The table lists effective hole mass and band gap for 8 single layers. I calculated every value with GLLB-SC, running GPAW. For the geometries, I used structures relaxed with rev-vdW-DF2.

```
crystal      hole mass (mₑ)  band gap (eV)
Sn2BiSb3Te8           0.185          1.137
GeSnBi4Te8            0.642          1.254
Si3H                  0.233          1.508
W2Te3Se               0.443          1.679
FeTe2C2N2             1.026          1.814
In2BrCl               0.585          4.050
GeSiO3                1.899          7.177
BN                    0.776          7.878
```

Crystals with a larger effective hole mass mostly have a larger band gap as well, though not in every case. Against this, GeSnBi4Te8 has a larger effective hole mass than W2Te3Se (0.642 mₑ against 0.443 mₑ), while its band gap is smaller: 1.254 eV against 1.679 eV. In terms of effective hole mass, the range runs from 0.185 mₑ for Sn2BiSb3Te8 up to 1.899 mₑ for GeSiO3.